### Crystals of space group I4_1/amd compared by elastic constant C11, elastic constant C33 and mean nearest-neighbour distance

Given: the elastic constant C11, elastic constant C33 and mean nearest-neighbour distance of 12 crystals of space group I4_1/amd, as calculated with r2SCAN in the unnamed code.

| crystal | C11 (GPa) | C33 (GPa) | mean nearest-neighbour distance (Å) |
|---|---|---|---|
| TaBO4 | 599.9 | 670.25 | 1.564 |
| WB | 599.5 | 616.06 | 2.102 |
| HfTiC2 | 508.4 | 513.01 | 2.216 |
| TaGaO4 | 461.5 | 493.92 | 1.839 |
| TaAlO4 | 509.0 | 463.46 | 1.773 |
| ThSiO4 | 315.7 | 402.18 | 1.760 |
| Co3Ni2Pt | 313.4 | 313.56 | 2.478 |
| ZrO2 | 335.4 | 226.33 | 2.073 |
| SnO2 | 322.5 | 214.71 | 2.055 |
| CaWO4 | 156.7 | 154.28 | 1.873 |
| SrWO4 | 132.7 | 149.10 | 1.902 |
| WPbO4 | 116.4 | 141.68 | 1.908 |

Of these, TaBO4 has the highest elastic constant C33 (670.25 GPa) and WPbO4 the lowest elastic constant C33 (141.68 GPa). Crystals with a higher elastic constant C11 mostly have a higher elastic constant C33. Compare ZrO2 and ThSiO4: ZrO2 has the higher elastic constant C11 (335.4 GPa, 315.7 GPa), but the lower elastic constant C33 (226.33 GPa, 402.18 GPa). Across TaBO4 670.25 GPa, TaAlO4 463.46 GPa, TaGaO4 493.92 GPa, where one element moves down its group, the elastic constant C33 shows no steady trend.